## Lattice parameter a, density and band gap of crystals of space group P3_221

This brief collects calculated values of lattice parameter a, density and band gap for 12 crystals of space group P3_221. All calculations were done with PBE in VASP.

| crystal | a (Å) | density (g/cm³) | band gap (eV) |
|---|---|---|---|
| CdSe | 4.2873 | 6.02 | 0.0 |
| InNO4 | 4.4346 | 5.11 | 1.5 |
| AlNO4 | 4.4896 | 2.84 | 5.3 |
| GaNO4 | 4.5062 | 3.86 | 3.5 |
| Te | 4.5160 | 6.04 | 0.2 |
| CdTe | 4.6185 | 6.18 | 0.0 |
| SiO2 | 5.0293 | 2.48 | 5.7 |
| AlPO4 | 5.0626 | 2.45 | 5.6 |
| AlAsO4 | 5.1408 | 3.15 | 3.9 |
| AlBiO4 | 5.3043 | 4.97 | 1.2 |
| AlSbO4 | 5.3277 | 3.59 | 2.6 |
| TiO2 | 5.7561 | 2.19 | 3.3 |

As a rule, the band gap is smaller where the density is higher, though the trend is not strict. The trend does not hold for AlNO4 and TiO2. Although AlNO4 has a higher density (2.84 g/cm³ versus 2.19 g/cm³), its band gap is larger, at 5.3 eV compared with 3.3 eV.

Of all entries, TiO2 shows the lowest density, 2.19 g/cm³, while CdTe shows the highest, 6.18 g/cm³. Along AlNO4 2.84 g/cm³, AlPO4 2.45 g/cm³, AlAsO4 3.15 g/cm³, AlSbO4 3.59 g/cm³, AlBiO4 4.97 g/cm³, the density follows no single direction as the element moves down its group. Compared with measurement, PBE usually gives slightly larger volumes and therefore slightly lower densities.